The density and volume per atom of crystals that contain antimony

In this example, UPET 0.3.1 and PET-MAD-S 1.6+D3(BJ) were used to calculate the density and volume per atom for 15 crystals that contain antimony, and the results are collected in the table below. Strictly speaking, the mean atomic mass is not a result of these calculations but a value that follows from the formula.

```
crystal              density (g/cm³)  volume per atom (Å³)  mean atomic mass (u)
Al4SbP3 (R3m)                   3.02                22.206                    40
Al2SbP (P-4m2)                  3.52                24.344                    52
CsK2Sb (Heusler)                3.61                38.324                    83
Al4SbAs2P (Pmm2)                3.64                23.422                    51
Cs2AgSbCl6 (P4/mmm)             3.87                30.374                    71
SbSCl (Pnma)                    4.14                25.320                    63
InB5Sb3N3 (C2)                  4.31                18.508                    48
MgSbSe3 (R-3)                   4.92                25.853                    77
In6SbAsP4 (C2)                  5.15                27.127                    84
Sb4Se3S3 (P2/m)                 5.25                25.950                    82
AlGa4Sb3As2 (Cm)                5.25                25.960                    82
In5Sb2P3 (R3m)                  5.27                28.713                    91
Sb2TeS2 (R-3m)                  5.40                26.776                    87
BSb (zinc blende)               6.18                17.818                    66
BiSb (R3m)                      8.26                33.254                   165
```

A quick scan shows that the density ranges from 3.02 g/cm³ for Al4SbP3 up to 8.26 g/cm³ for BiSb. Next, compare density and mean atomic mass. In this table, a higher density usually goes along with a higher mean atomic mass. Not every pair follows it. Compare BSb and CsK2Sb: the density of BSb is 6.18 g/cm³, that of CsK2Sb is 3.61 g/cm³, but for the mean atomic mass we find 66 u for BSb and 83 u for CsK2Sb, so the mean atomic mass of BSb is lower. How can CsK2Sb be less dense than BSb when its atoms are heavier? Each atom takes up more room, 38.324 Å³ against 17.818 Å³. Since density is mean atomic mass over volume per atom, that difference in volume is what decides it. Here is another way to group the data. Taking only the 4 crystals that contain aluminium, the mean density is 3.86 g/cm³. All the others give 5.12 g/cm³.